For 19 crystals of space group I-43m, the formation energy and lattice parameter a were calculated with PBE using VASP 6.6.1. The results are given below. The column of mean atomic mass follows from composition alone.

| crystal | formation energy (eV/atom) | mean atomic mass (u) | a (Å) |
|---|---|---|---|
| Tb6Ni6As17 | −0.62 | 88.9 | 10.43 |
| Dy6Fe6As12P5 | −0.47 | 81.5 | 10.34 |
| La6Ni6P17 | −0.95 | 59.0 | 10.19 |
| Cd2Ni3Si3As6 | 0.02 | 66.8 | 10.18 |
| Ni3Pd2Si3As6 | 0.00 | 65.9 | 9.97 |
| Tm6Fe6P17 | −0.64 | 64.7 | 9.91 |
| Ho6Ni6P17 | −0.83 | 64.4 | 9.91 |
| MgAl4Cd12Fe12 | 0.18 | 74.2 | 9.88 |
| Cd2Ni3Si3P6 | −0.07 | 47.9 | 9.79 |
| V3Al2Cd6Fe2 | 0.16 | 76.4 | 9.71 |
| Mg4Mn12Ga12Cd | 0.00 | 58.8 | 9.64 |
| Mg6Zn2Ni3Cu2 | −0.08 | 44.6 | 9.27 |
| Al8Fe3Co2 | −0.29 | 38.6 | 8.79 |
| In3SbS4 | −0.15 | 74.3 | 7.77 |
| Ca3Mn4Ge4 | −0.33 | 57.3 | 7.49 |
| Y3Zn4Fe4 | −0.09 | 68.3 | 7.42 |
| Nd3Ga4Co4 | −0.43 | 86.1 | 7.41 |
| Ca3Mn4Si4 | −0.34 | 41.1 | 7.36 |
| Na3SbS4 | −0.76 | 39.9 | 7.24 |

The highest formation energy in the table belongs to MgAl4Cd12Fe12, at 0.18 eV/atom. The lowest formation energy belongs to La6Ni6P17, at −0.95 eV/atom. No consistent relation between the formation energy and the mean atomic mass is apparent here. Crystals that contain cadmium, 5 in number, average a formation energy of 0.06 eV/atom. The rest average −0.43 eV/atom.